Each row is one of 16 crystals of two elements. The columns give longitudinal speed of sound, minimum direct gap and elastic constant C12. Every value was calculated with r2SCAN, using VASP.

| crystal | structure | longitudinal speed of sound (km/s) | minimum direct gap (eV) | C12 (GPa) |
|---|---|---|---|---|
| SiC | zinc blende | 12.4 | 5.061 | 134 |
| SiC | R-3m | 12.0 | 2.120 | 78 |
| AlN | zinc blende | 10.9 | 4.898 | 163 |
| AlP | zinc blende | 8.3 | 3.940 | 67 |
| Si13Sn | R3 | 8.1 | 1.637 | 49 |
| ZrO2 | P4_2/nmc | 7.0 | 4.676 | 228 |
| WSi2 | P6_222 | 6.8 | 0.846 | 83 |
| RuSi | P2_13 | 6.7 | 0.404 | 173 |
| SiSn | wurtzite | 5.2 | 0.447 | 38 |
| PdS | P4_2/m | 5.1 | 0.272 | 98 |
| BaSi2 | P4_132 | 5.1 | 0.181 | 38 |
| InP | wurtzite | 4.9 | 1.111 | 49 |
| CdS | wurtzite | 4.2 | 1.619 | 52 |
| CuBr | zinc blende | 3.5 | 0.894 | 46 |
| RbCl | rock salt | 3.2 | 5.556 | 5 |
| AgI | rock salt | 2.8 | 3.024 | 30 |

The trend is positive. A higher elastic constant C12 usually comes with a higher longitudinal speed of sound. The trend fails for PdS and Si13Sn. By elastic constant C12, PdS is ahead: 98 GPa against 49 GPa. By longitudinal speed of sound, the result is lower for PdS: 5.1 km/s against 8.1 km/s. One more case is RuSi against SiC (R-3m). For elastic constant C12, RuSi has 173 GPa and SiC (R-3m) has 78 GPa. For longitudinal speed of sound, RuSi has 6.7 km/s and SiC (R-3m) has 12.0 km/s. RuSi thus combines the higher elastic constant C12 with the lower longitudinal speed of sound.